I have now computed band gap, volume per atom and formation energy for 8 crystals of space group C2/m that contain germanium with PBEsol, running VASP 6.6.1, and the results are collected in the following table.

```
crystal,band gap (eV),volume per atom (Å³),formation energy (eV/atom)
Mg2Si2GeO8,3.3,10.516,-2.5562
Hf2Ge3O10,1.6,10.678,-2.1835
Ga2In2GeO8,1.5,12.506,-1.7907
Hf3SiGe2N8,1.2,11.273,-0.9289
CaLaPd4Ge4,0.0,18.764,-0.8098
Pt6SiGe3,0.0,15.646,-0.5038
Ge3Bi2Te3Se3,0.0,27.559,-0.1508
Cd3SiGe2N6,0.7,10.643,0.0590
```

For the 3 entries that contain oxygen, I get a mean band gap of 2.1 eV. The other crystals give a mean of 0.4 eV. I see a general tendency for a larger band gap to go with a lower formation energy. The trend does not hold for Cd3SiGe2N6 and CaLaPd4Ge4. Although the band gap of Cd3SiGe2N6 is larger (0.7 eV compared with 0.0 eV), its formation energy of 0.0590 eV/atom is higher than the -0.8098 eV/atom of CaLaPd4Ge4.